# Maximum zone-centre phonon frequency without LO shift, volume per atom and minimum optical phonon frequency of crystals that contain sodium

The table below lists the maximum zone-centre phonon frequency without LO shift, volume per atom and minimum optical phonon frequency of 6 crystals that contain sodium, calculated with PBE+U in SIESTA 5.4.2. Unlike the other columns, the mean atomic mass is not calculated but simply read off from the formula.

\begin{tabular}{lrrrrr}
\hline
crystal & structure & mean atomic mass (u) & max. phonon at Γ, no LO shift (cm⁻¹) & volume per atom (Å³) & min. optical phonon at Γ (cm⁻¹) \\
\hline
Na2LiFeF6 & P-3m1 & 22.28 & 670.2 & 13.054 & -141.33 \\
NaNiO2 & C2/m & 28.42 & 583.4 & 10.283 & 188.89 \\
NaCoO2 & R-3m & 28.48 & 585.4 & 9.709 & 204.81 \\
Cs2NaFeF6 & Fm-3m & 45.86 & 463.9 & 16.973 & 79.04 \\
Cs2NaBiF6 & Fm-3m & 61.18 & 451.6 & 19.788 & -43.18 \\
NaAuO2 & C2/m & 62.99 & 544.2 & 14.133 & 125.04 \\
\hline
\end{tabular}

We can see a general tendency here: where the maximum zone-centre phonon frequency without LO shift is higher, the volume per atom is mostly smaller. Looking closely, Na2LiFeF6 and NaNiO2 do not fit the pattern. The maximum zone-centre phonon frequency without LO shift is 670.2 cm⁻¹ for Na2LiFeF6 and 583.4 cm⁻¹ for NaNiO2, while the volume per atom is 13.054 Å³ for Na2LiFeF6 and 10.283 Å³ for NaNiO2, so the volume per atom of Na2LiFeF6 is larger. The maximum zone-centre phonon frequency without LO shift is highest for Na2LiFeF6, where it reaches 670.2 cm⁻¹, and lowest for Cs2NaBiF6, where it comes to 451.6 cm⁻¹.

When we look at the phonon frequencies listed in the table, any negative value stands for an imaginary frequency, which means the crystal is not stable in the structure given here. These calculations do not show whether each crystal here can be made, and a few of them exist only on paper.